**Calculated lattice parameter a, effective electron mass, density and effective hole mass of crystals of space group P3m1 that contain sulfur**

We begin with a table of 6 crystals of space group P3m1 that contain sulfur. It shows the lattice parameter a, effective electron mass, density and effective hole mass of each crystal, calculated in SIESTA 5.4.2 with AM05.

\begin{tabular}{lrrrr}
\hline
crystal & a (Å) & electron mass (mₑ) & density (g/cm³) & hole mass (mₑ) \\
\hline
Zn5Hg3S8 & 3.9391 & 0.10 & 5.6 & 0.37 \\
MgCdSeS & 4.2009 & 0.17 & 4.0 & 0.45 \\
Zn6Se5S & 3.9660 & 0.12 & 5.2 & 0.32 \\
Zn2CdS3 & 3.9222 & 0.15 & 4.4 & 0.41 \\
MgPbS2 & 4.1599 & 0.48 & 4.2 & 0.65 \\
Zn2HgS3 & 3.9352 & 0.11 & 5.4 & 0.32 \\
\hline
\end{tabular}

The table suggests an inverse connection between effective electron mass and density. Crystals with a larger effective electron mass usually show a lower density. The trend does not hold for MgPbS2 and MgCdSeS. Although the effective electron mass of MgPbS2 is larger (0.48 mₑ compared with 0.17 mₑ), its density of 4.2 g/cm³ is higher than the 4.0 g/cm³ of MgCdSeS. The effective electron mass ranges from 0.10 mₑ for Zn5Hg3S8 to 0.48 mₑ for MgPbS2.